**A table of density of states near the Fermi level and work function for films with (101) faces**

For 9 films with (101) faces, the density of states near the Fermi level and work function were calculated with PBE in GPAW 26.7.0, and the table gathers the results. These calculations start from structures that had already been relaxed with PBEsol.

```
crystal	crystal structure	film	DOS within 0.2 eV of the Fermi level (states/eV per atom)	work function (eV)
BaCu2As2(101)	I4/mmm	3.9 Å	0.34	4.33
WSi2(101)	I4/mmm	14.8 Å	0.37	5.02
Hf3ZnGe2(101)	–	8 Å, Zn at the surface	0.49	4.15
ZrHfN2(101)	I4_1/amd	8.1 Å	0.49	2.54
HfWO4(101)	P4/mmm	8.6 Å	0.52	3.95
RhPb2(101)	I4/mcm	8.8 Å	0.57	3.99
CuO(101)	P4_2/mmc	5.0 Å	0.66	5.06
TlNi2Se2(101)	I4/mmm	11.0 Å	0.83	4.77
TiGa(101)	P4/mmm	9.1 Å	1.04	4.34
```

Set against each other, the work functions and densities of states near the Fermi level of these crystals scatter without a clear pattern.